The band gaps of crystals of space group R3m that contain phosphorus

Using Quantum ESPRESSO and PBE+D3(BJ), we obtained the band gaps of 7 crystals of space group R3m that contain phosphorus, listed in the table that follows. We used structures that had previously been relaxed with PBEsol. The mean atomic mass in the table is not a calculated quantity. It follows directly from the chemical formula. Calculations with PBE+D3(BJ) usually give band gaps below the measured values.

```
crystal   mean atomic mass (u)  band gap (eV)
Al6GaP7                     32            1.5
GaAlP2                      40            1.5
Al4As3P                     45            1.4
AlInP2                      51            1.4
Ga3In2P5                    59            0.9
Ga4As3P                     67            0.7
In4As3P                     89            0.0
```

On the whole, the band gap falls as the mean atomic mass rises. For Al4As3P 1.4 eV, Ga4As3P 0.7 eV, In4As3P 0.0 eV, which differ only in one element taken further down the same group, each step brings a decrease in the band gap. Averaged over the 4 crystals that contain aluminium, the band gap is 1.4 eV. For the remaining crystals it is 0.5 eV.